### The band gap, mean nearest-neighbour distance and lattice thermal conductivity at 300 K of crystals of space group P-43m

This section records the band gap, mean nearest-neighbour distance and lattice thermal conductivity at 300 K calculated for 10 crystals of space group P-43m. All values came from r2SCAN calculations carried out in the unnamed plane-wave code.

| crystal | band gap (eV) | mean nearest-neighbour distance (Å) | lattice thermal conductivity at 300 K (W/(m K)) |
|---|---|---|---|
| In4Sb3As | 0.000 | 2.744 | 11.9 |
| Si7Ge | 0.589 | 2.364 | 69.8 |
| Cd4Te3S | 1.021 | 2.684 | 4.0 |
| Zn3CdTe4 | 1.536 | 2.680 | 8.1 |
| Ga3InAs4 | 0.560 | 2.488 | 23.4 |
| ZnCd3S4 | 1.739 | 2.425 | 11.0 |
| Ga3AlAs4 | 1.299 | 2.454 | 35.0 |
| Si3Ge5 | 0.643 | 2.410 | 67.8 |
| Si4GeC3 | 0.000 | 1.995 | 70.2 |
| GaIn3P4 | 1.220 | 2.453 | 53.2 |

Of the crystals in the table, In4Sb3As had the largest mean nearest-neighbour distance, at 2.744 Å, and Si4GeC3 the smallest, at 1.995 Å. On the whole, where the lattice thermal conductivity at 300 K was higher, the mean nearest-neighbour distance was smaller. Compared with Zn3CdTe4, In4Sb3As had a higher lattice thermal conductivity at 300 K, 11.9 W/(m K) against 8.1 W/(m K), and yet a larger mean nearest-neighbour distance, 2.744 Å against 2.680 Å, contrary to the tendency.